We calculated the lattice parameter a, density and Poisson's ratio of 6 crystals with the rock-salt structure. The method was AM05, and the program was Quantum ESPRESSO 7.5.

| crystal | a (Å) | density (g/cm³) | Poisson's ratio |
|---|---|---|---|
| ZrN | 4.552 | 7.4 | 0.252 |
| CdO | 4.715 | 8.1 | 0.350 |
| ScS | 5.147 | 3.8 | 0.273 |
| ScAs | 5.415 | 5.0 | 0.246 |
| SnSe | 5.953 | 6.2 | 0.250 |
| SnTe | 6.300 | 6.5 | 0.225 |

Crystals with a larger lattice parameter a tend to have a lower Poisson's ratio. The trend is not strict. An example against the trend is CdO. Its lattice parameter a of 4.715 Å exceeds the 4.552 Å of ZrN. Its Poisson's ratio of 0.350 is nonetheless higher than that of ZrN, which is 0.252. Of all crystals listed, CdO has the highest Poisson's ratio (0.350). SnTe has the lowest Poisson's ratio (0.225).